The band gap, ionisation energy and electron affinity of 10 films with (100) faces that contain phosphorus were computed at the HSE06@PBE level with GPAW. The table below collects the results. The geometries had been relaxed with a different method, r2SCAN, prior to these calculations.

| crystal | crystal structure | film | band gap (eV) | ionisation energy (eV) | electron affinity (eV) |
|---|---|---|---|---|---|
| BiPO4(100) | Cmcm | 10.5 Å | 4.7 | 8.43 | 3.732 |
| Ga5As4P(100) | Imm2 | 7.9 Å | 1.7 | 5.41 | 3.711 |
| Ga5P4N(100) | Imm2 | 7.4 Å | 2.3 | 6.06 | 3.714 |
| Al4GaP5(100) | Imm2 | 3.9 Å | 3.0 | 6.49 | 3.446 |
| Al3As2P(100) | I-4m2 | 8.0 Å | 1.9 | 5.88 | 3.943 |
| AlGa2P3(100) | C2 | 5.8 Å | 1.2 | 5.94 | 4.732 |
| AlGa4P5(100) | Imm2 | 3.9 Å | 2.7 | 6.18 | 3.437 |
| Ga3Sb2P(100) | Imm2 | 8.3 Å | 1.4 | 5.10 | 3.679 |
| Al5AsP4(100) | Imm2 | 7.8 Å | 2.1 | 6.13 | 3.993 |
| AlInP2(100) | P-4m2 | 10.0 Å | 1.6 | 5.74 | 4.121 |

The calculated band gap was largest for BiPO4(100) (4.7 eV) and smallest for AlGa2P3(100) (1.2 eV). Crystals with a larger band gap mostly had a higher ionisation energy as well. Ga5As4P(100) was an exception when compared with AlGa2P3(100). Its band gap was larger, 1.7 eV against 1.2 eV, and yet its ionisation energy was lower, 5.41 eV against 5.94 eV.